Calculations with PET-OMat-S in UPET gave the mean nearest-neighbour distance, formation energy and density of 17 crystals that contain mercury, which are collected in the table below.

| crystal | structure | mean nearest-neighbour distance (Å) | formation energy (eV/atom) | density (g/cm³) |
|---|---|---|---|---|
| ZnCd6HgSe8 | P1 | 2.6263 | -0.58 | 5.595 |
| GaAgHg2Se3S | Cm | 2.4815 | -0.32 | 6.458 |
| InHgPSe | R3m | 2.5691 | -0.22 | 6.226 |
| GaAgHg2Te4 | I-42m | 2.7513 | -0.22 | 6.598 |
| MgHg5S6 | P3m1 | 2.5643 | -0.33 | 6.410 |
| HgPt2Te3 | P-3m1 | 2.7051 | -0.37 | 10.514 |
| Ni2HgSi | P4/mmm | 2.4952 | -0.18 | 10.647 |
| Cd2Hg2SeS3 | Amm2 | 2.5965 | -0.38 | 6.051 |
| Mg2Cd2HgSe5 | P3m1 | 2.6445 | -0.78 | 4.992 |
| Cd2HgS3 | P3m1 | 2.5752 | -0.47 | 5.465 |
| CdHg2C3N6 | C2/m | 1.5413 | 0.29 | 6.077 |
| Zn2HgSbP | P4mm | 2.6414 | 0.11 | 6.307 |
| HgPb2Te2Se | P-3m1 | 3.1160 | -0.30 | 8.351 |
| Y2HgP2Br2 | R3m | 2.7178 | -1.13 | 4.691 |
| Cd3Hg3P4 | P-42m | 2.7302 | 0.29 | 6.972 |
| Mg3HgTe3Se | R3m | 2.7674 | -0.75 | 4.596 |
| HgPbTeSe | Pmm2 | 2.8500 | -0.22 | 6.551 |

The table showed a tendency for the formation energy to be higher in crystals where the density was higher. Compared with CdHg2C3N6, HgPt2Te3 had a higher density, 10.514 g/cm³ against 6.077 g/cm³, and yet a lower formation energy, -0.37 eV/atom against 0.29 eV/atom, contrary to the tendency.

In the comparison of HgPb2Te2Se with Zn2HgSbP, the tendency did not hold either. HgPb2Te2Se reached the higher density of the two (8.351 g/cm³ versus 6.307 g/cm³), yet its formation energy (-0.30 eV/atom) was lower than that of Zn2HgSbP (0.11 eV/atom). With almost the same density (6.051 g/cm³ against 6.077 g/cm³), Cd2Hg2SeS3 and CdHg2C3N6 still differed markedly in formation energy (-0.38 eV/atom against 0.29 eV/atom).